Calculated defect formation energy and maximum shift of a host atom of point defects in crystals that contain gallium

This table holds the defect formation energy and maximum shift of a host atom that I calculated for 11 point defects in crystals that contain gallium. The calculations were done with PET-OMat-S in UPET.

| crystal | crystal structure | defect | defect formation energy (eV) | max. shift of a host atom (Å) |
|---|---|---|---|---|
| Ga5InP6 | Cm | In-on-P antisite (site 1 of 4), cell of 36 atoms | 2.99 | 0.3 |
| MgSc2Ga2 | P4/mbm | Ga interstitial, cell of 31 atoms | 0.88 | 0.6 |
| Al2GaAs2P | P3m1 | As-on-Ga antisite, cell of 24 atoms | 1.89 | 0.1 |
| GaIn2SbAs2 | P-3m1 | As vacancy, −0.8% biaxial strain in the (0001) plane, cell of 23 atoms | 0.06 | 1.2 |
| Al3Ga2InN6 | Cm | Al vacancy (site 2 of 3), cell of 23 atoms | 8.91 | 0.2 |
| Al3Ga2In3N8 | P3m1 | Al-on-In antisite (site 1 of 3), cell of 48 atoms | −3.46 | 0.2 |
| AlGaIn6N8 | P3m1 | He interstitial, cell of 33 atoms | 1.03 | 0.0 |
| GaIn4As2P3 | Cm | P-on-As antisite (site 2 of 2), cell of 30 atoms | −0.04 | 0.1 |
| GaRu | CsCl type | Ru vacancy, cell of 31 atoms | 0.42 | 0.0 |
| ScGaCu2O4 | P-3m1 | Ga interstitial, cell of 33 atoms | 2.36 | 1.6 |
| Al5GaIn2N8 | P3m1 | N vacancy (site 8 of 8), cell of 47 atoms | 3.68 | 0.3 |

The maximum shift of a host atom and the defect formation energy do not appear to be related in any clear way here. Of all the crystals, the Al vacancy in Al3Ga2InN6 has the highest defect formation energy, at 8.91 eV, and the Al-on-In antisite in Al3Ga2In3N8 has the lowest, at −3.46 eV. The defects are neutral, and their energies are for atoms exchanged with the pure elements.